### Table of mean nearest-neighbour distance and density for crystals that contain nickel

The mean nearest-neighbour distance and density shown here were obtained from rev-vdW-DF2 calculations in CP2K for 14 crystals that contain nickel. Unlike the other columns, the mean atomic mass did not come from the calculations, since it follows from the formula alone.

| crystal | structure | mean nearest-neighbour distance (Å) | mean atomic mass (u) | density (g/cm³) |
|---|---|---|---|---|
| Li2NiO2 | Immm | 1.92 | 20.9 | 3.7 |
| Al2Ni | CdI2 type | 2.47 | 37.6 | 4.5 |
| TiNiSi | half-Heusler | 2.41 | 44.9 | 5.2 |
| La2CoNi | R3m | 2.66 | 98.9 | 6.5 |
| ScNiSb | half-Heusler | 2.65 | 75.1 | 6.6 |
| Ni7PtSi8 | Cm | 2.29 | 51.9 | 6.9 |
| NiAs2 | Pnnm | 2.37 | 69.5 | 6.9 |
| NiSb2 | Pnnm | 2.58 | 100.7 | 7.6 |
| Ni5PdSn2 | Pmm2 | 2.58 | 79.7 | 9.6 |
| NiPtSi2 | P4mm | 2.37 | 77.5 | 9.6 |
| NiCuRu | Imm2 | 2.56 | 74.4 | 10.1 |
| CoNiPt2Si2 | R3m | 2.30 | 94.0 | 11.3 |
| NiRu3 | Pmmm | 2.57 | 90.5 | 11.5 |
| NiHg4 | Im-3m | 2.66 | 172.2 | 12.4 |

The highest density in the table was found for NiHg4, at 12.4 g/cm³, while the lowest density was that of Li2NiO2, at 3.7 g/cm³. Crystals with a higher density tended to have a higher mean atomic mass as well.

The trend was broken by NiCuRu and La2CoNi: although the density of NiCuRu (10.1 g/cm³) was higher than that of La2CoNi (6.5 g/cm³), its mean atomic mass (74.4 u) was lower than that of La2CoNi (98.9 u). The atoms of La2CoNi took up more room than those of NiCuRu (25.376 Å³ against 12.213 Å³ per atom), which made La2CoNi less dense even though its atoms were heavier.